# Volume per atom and minimum direct gap of crystals of space group R3m

The table gives calculated values of the volume per atom and minimum direct gap for 8 crystals of space group R3m. The calculations were done in VASP with r2SCAN+D3(BJ). The mean atomic mass does not come from the calculations, since it is fixed by the chemical formula.

| crystal | volume per atom (Å³) | minimum direct gap (eV) | mean atomic mass (u) |
|---|---|---|---|
| AlIn3N4 | 14.17 | 0.47 | 53.43 |
| AlIn4As3P2 | 25.84 | 0.76 | 77.30 |
| In5As2P3 | 26.44 | 0.58 | 81.69 |
| GaInAs2 | 25.26 | 0.17 | 83.60 |
| Sb2TeSe2 | 28.79 | 0.53 | 105.81 |
| InTe | 35.97 | 0.74 | 121.21 |
| CdPbTe2 | 38.26 | 0.98 | 143.70 |
| Bi3SbTe6 | 34.37 | 0.56 | 151.43 |

When the crystals are compared, those with a larger volume per atom usually also show a higher mean atomic mass, though there may be exceptions. An exception is AlIn4As3P2: its volume per atom is larger than that of GaInAs2 (25.84 Å³ against 25.26 Å³), yet its mean atomic mass is lower (77.30 u against 83.60 u). Looking at the volume per atom, the two ends of the range are CdPbTe2 with 38.26 Å³ and AlIn3N4 with 14.17 Å³. If the table is split, the 4 crystals that contain tellurium give a mean volume per atom of 34.35 Å³, and the remaining crystals give 22.93 Å³.